**Volume per atom and formation energy of crystals that contain thorium: calculated values**

The volume per atom and formation energy of 7 crystals that contain thorium are given below. These values come from calculations with r2SCAN+rVV10 in VASP.

| crystal | volume per atom (Å³) | formation energy (eV/atom) |
|---|---|---|
| ThPdSn (half-Heusler) | 25.75 | -0.9633 |
| ThRu2Ge2 (I4/mmm) | 18.10 | -0.7639 |
| ThOs2Ge2 (I4/mmm) | 18.28 | -0.5315 |
| ThAl2 (P6/mmm) | 23.28 | -0.5012 |
| ThAl (Cmcm) | 26.65 | -0.3598 |
| ThSc3 (Cu3Au type) | 26.34 | 0.0156 |
| Th3Sc (Cu3Au type) | 30.39 | 0.0429 |

Compare any two crystals in the table. In most cases, the one with the higher formation energy also has the larger volume per atom. An example against the trend is ThOs2Ge2 compared with ThPdSn. With -0.5315 eV/atom against -0.9633 eV/atom, ThOs2Ge2 has the higher formation energy. Its volume per atom, however, is smaller: 18.28 Å³ against 25.75 Å³. Of all the crystals, Th3Sc has the highest formation energy, with 0.0429 eV/atom. At the other end stands ThPdSn, with -0.9633 eV/atom.